**Table of minimum direct gap, mean nearest-neighbour distance, electron affinity and surface energy for films with (100) faces**

This table lists minimum direct gap, mean nearest-neighbour distance, electron affinity and surface energy for 6 films with (100) faces. All values were calculated with PBEsol in VASP.

```
crystal         crystal structure    film  minimum direct gap (eV)  mean nearest-neighbour distance (Å)  electron affinity (eV)  surface energy (J/m²)
Sr2ZrHfO6(100)               I4/m   8.6 Å                      3.7                                 2.11                   2.216                  1.279
SrLaGaO4(100)                I4mm   9.6 Å                      2.6                                 2.09                   1.862                  1.136
TiO2(100)                    C2/m  11.6 Å                      2.0                                 1.84                   4.379                  1.524
AlCuO2(100)                Pna2_1   7.8 Å                      1.6                                 1.77                   3.982                  0.999
In3As2P(100)                 Imm2   4.3 Å                      1.6                                 2.53                   3.620                  0.487
GaInTeS(100)               Pmn2_1   6.1 Å                      0.5                                 2.52                   4.809                  0.532
```

- Crystals with a larger minimum direct gap mostly have a smaller electron affinity.
- TiO2(100) and In3As2P(100) run against this tendency. The minimum direct gap of TiO2(100) is larger, at 2.0 eV against 1.6 eV. Yet its electron affinity is larger, at 4.379 eV against 3.620 eV.
- The electron affinity ranges from 1.862 eV for SrLaGaO4(100) to 4.809 eV for GaInTeS(100).